Calculated elastic constant C11 and estimated Vickers hardness of crystals that contain gallium

We calculated the elastic constant C11 and estimated Vickers hardness of 8 crystals that contain gallium with SevenNet-l3i5 in SevenNet 0.13.0, and the table summarizes the results.

| crystal | structure | C11 (GPa) | estimated Vickers hardness (GPa) |
|---|---|---|---|
| Al5GaN6 | R3 | 352.0 | 16.8 |
| Al2Ga4P3N3 | P3m1 | 132.5 | 6.1 |
| AlGa4InP6 | P3m1 | 118.6 | 5.5 |
| Ga6As5P | P3m1 | 108.5 | 4.7 |
| AlGa2As3 | I-4m2 | 105.8 | 4.5 |
| GaIn3As2N2 | R3m | 99.4 | 3.2 |
| Ga2In2SbAs3 | R3m | 72.9 | 3.0 |
| AlGaIn2Sb4 | P-4m2 | 60.1 | 2.2 |

The elastic constant C11 is highest for Al5GaN6 (352.0 GPa) and lowest for AlGaIn2Sb4 (60.1 GPa). Ranking the crystals by elastic constant C11 gives the same sequence as ranking them by estimated Vickers hardness, with no exceptions. The mean elastic constant C11 is 194.6 GPa for the 3 crystals that contain nitrogen and 93.2 GPa for all others.